### Calculated volume per atom, Poisson's ratio, shear modulus and transverse speed of sound of crystals of space group Pm that contain germanium

For 8 crystals of space group Pm that contain germanium I have computed the volume per atom, Poisson's ratio, shear modulus and transverse speed of sound with MACE-MPA-0, using MACE. The results are collected in the table below.

```
crystal	volume per atom (Å³)	Poisson's ratio	shear modulus (GPa)	transverse speed of sound (km/s)
Mn2Cu4SiGeS8	19.079	0.3432	25	2.5
NiPdIr2Ge4	15.493	0.3299	56	2.2
CoPt5Si2Ge	14.543	0.3922	44	1.7
CoNi2IrGe4	14.217	0.3142	59	2.5
Ni3PdSiGe3	13.982	0.3186	54	2.6
Ni3RuSiGe3	13.713	0.3100	61	2.8
HfSi3Ge2N8	12.163	0.3505	57	3.4
SiGePb2O8	11.664	0.2906	75	3.1
```

On the whole, crystals with a higher Poisson's ratio have a lower shear modulus, although there are exceptions. Consider HfSi3Ge2N8 and Ni3PdSiGe3. The Poisson's ratio is 0.3505 for HfSi3Ge2N8 and 0.3186 for Ni3PdSiGe3, so HfSi3Ge2N8 has the higher Poisson's ratio. Its shear modulus, however, is higher: 57 GPa, as against 54 GPa. The highest shear modulus in the table belongs to SiGePb2O8 and the lowest to Mn2Cu4SiGeS8.